**Films with (100) faces, calculated ionisation energy, electron affinity and minimum direct gap**

The table holds ionisation energy, electron affinity and minimum direct gap for 12 films with (100) faces. The values come from LDA calculations run in SIESTA.

```
crystal          crystal structure              film  ionisation energy (eV)  electron affinity (eV)  minimum direct gap (eV)
SnSiO4(100)                P-42_1m             6.7 Å                    7.88                    6.02                    1.857
Ga2O3(100)                    C2/m             6.0 Å                    7.39                    5.13                    2.280
SnO2(100)                 I4_1/amd             8.0 Å                    7.07                    5.80                    1.315
GaInTe5(100)                   I-4            11.9 Å                    5.28                    4.49                    0.880
TiO2(100)                   rutile            11.5 Å                    7.78                    5.74                    2.043
B3PN2(100)                    Imm2             5.5 Å                    6.06                    4.53                    1.764
TaAlO4(100)                  I-4m2             7.6 Å                    7.20                    4.17                    3.244
GeO2(100)                   rutile             9.0 Å                    8.60                    6.59                    2.004
ZnHg2Te2Se(100)               Imm2             8.8 Å                    5.33                    4.42                    0.911
SiSn(100)                     Pmma  16.6 Å, H-capped                    4.48                    3.88                    0.893
GeSn(100)                     Pmna   4.3 Å, H-capped                    4.98                    3.47                    1.853
Cd2SeS(100)                 Pmn2_1             6.2 Å                    6.04                    3.98                    2.060
```

Crystals with a larger electron affinity mostly have a higher ionisation energy as well. An exception: SnO2(100), with electron affinity 5.80 eV, has an ionisation energy of 7.07 eV, while Ga2O3(100), with electron affinity 5.13 eV, has 7.39 eV. So SnO2(100) has the larger electron affinity, but its ionisation energy is lower. Likewise, GaInTe5(100) and TaAlO4(100) do not follow the trend. Of the two, GaInTe5(100) has the larger electron affinity (4.49 eV against 4.17 eV), while its ionisation energy, 5.28 eV, is lower than the 7.20 eV of TaAlO4(100).